Table of maximum atomic spin moment, volume per atom and formation energy for crystals that contain fluorine

Calculations with PBE+U in VASP were carried out for 11 crystals that contain fluorine, and the resulting maximum atomic spin moment, volume per atom and formation energy are collected in the table. The mean atomic mass in the table is not a result of the calculations but follows directly from the formula.

```
crystal,structure,max. spin moment of an atom (μB),mean atomic mass (u),volume per atom (Å³),formation energy (eV/atom)
FeBF5,P4/n,3.79,23,12.43,-2.94
VFeOF5,P3_1,4.42,27,13.68,-2.77
K2MnNi3F12,R-3m,3.08,30,15.17,-2.57
FeCu2OF5,P3_1,4.30,33,11.54,-1.91
Mn4Zn3O6F6,I-43m,4.21,33,14.54,-1.88
LiLaNi2F8,I422,1.84,35,12.97,-3.08
Cs2Mn3AgF12,R-3m,3.87,43,17.46,-2.75
Cs2Fe3AgF12,C2/m,4.42,43,17.48,-2.65
KHf2CoF11,C2/m,2.83,44,15.50,-3.69
MnAlTl2F7,Imma,4.69,57,15.91,-2.99
CrTl2F5,Cmcm,2.90,69,20.50,-2.58
```

Of all entries, CrTl2F5 has the largest volume per atom, at 20.50 Å³, while FeCu2OF5 has the smallest volume per atom, at 11.54 Å³. Where a crystal has a higher mean atomic mass than another, its volume per atom is in most cases larger as well. A counterexample is given by LiLaNi2F8 and K2MnNi3F12. Although LiLaNi2F8 has the higher mean atomic mass (35 u against 30 u), a smaller volume per atom is obtained for it (12.97 Å³ against 15.17 Å³). Averaged over the 3 crystals that contain oxygen, the volume per atom comes to 13.25 Å³, while the other crystals give a mean of 15.93 Å³.